# Computed Young's modulus and Poisson's ratio for a set of crystals with the cubic perovskite structure

For 6 crystals with the cubic perovskite structure, the Young's modulus and Poisson's ratio were calculated with WC using Quantum ESPRESSO 7.5, and the results are gathered in the following table.

```
crystal,Young's modulus (GPa),Poisson's ratio
KZnF3,94.14,0.30
SrZrO3,236.51,0.26
KCdF3,58.76,0.34
SrTiO3,290.75,0.24
KMgF3,114.09,0.23
SrHfO3,257.14,0.25
```

The Poisson's ratio and the Young's modulus tend to run in opposite directions here: a higher Poisson's ratio usually goes together with a lower Young's modulus. SrHfO3 runs against this tendency: its Poisson's ratio of 0.25 is higher than that of KMgF3 (0.23), yet its Young's modulus, 257.14 GPa, is higher than the 114.09 GPa found for KMgF3. The mean Young's modulus is 89.00 GPa among the 3 crystals that contain potassium and 261.47 GPa among those that do not.